Results for crystals of space group P4/mmm, elastic constant C33, elastic constant C44, shear modulus and minimum optical phonon frequency

The table lists the elastic constant C33, elastic constant C44, shear modulus and minimum optical phonon frequency of 8 crystals of space group P4/mmm. All values were calculated with PBEsol in VASP 6.6.1.

```
crystal    C33 (GPa)  C44 (GPa)  shear modulus (GPa)  min. optical phonon at Γ (cm⁻¹)
CdPd          165.13       77.6                   46                              149
Hg2Pt         213.07       34.6                   32                               52
Co3Cu         274.88      143.2                   90                              147
Al5CuRuW      285.94      110.3                  100                              110
ScInN2        310.55      129.1                  121                              150
Ba2ZrNbO6     331.46       81.8                   96                               87
Mg2ZrTiO6     346.88       54.2                   78                             −303
WMoO6         612.53       66.3                  124                             −377
```

The minimum optical phonon frequency ranges from −377 cm⁻¹ for WMoO6 to 150 cm⁻¹ for ScInN2. In most cases, a higher elastic constant C44 goes with a higher minimum optical phonon frequency. Exceptions may occur. Against this tendency, the minimum optical phonon frequency of Al5CuRuW (110 cm⁻¹) is lower than that of CdPd (149 cm⁻¹), although Al5CuRuW has a higher elastic constant C44 (110.3 GPa against 77.6 GPa). A further exception is given by WMoO6 and Hg2Pt. The elastic constant C44 of WMoO6 is higher, 66.3 GPa compared with 34.6 GPa. Its minimum optical phonon frequency, however, is lower: −377 cm⁻¹ for WMoO6, 52 cm⁻¹ for Hg2Pt. If only the 3 crystals that contain oxygen are taken, the mean minimum optical phonon frequency is −198 cm⁻¹. For the others, the mean is 122 cm⁻¹.

By convention, an imaginary phonon frequency is written here as a negative number. Any structure with such a frequency is taken to be unstable in this form.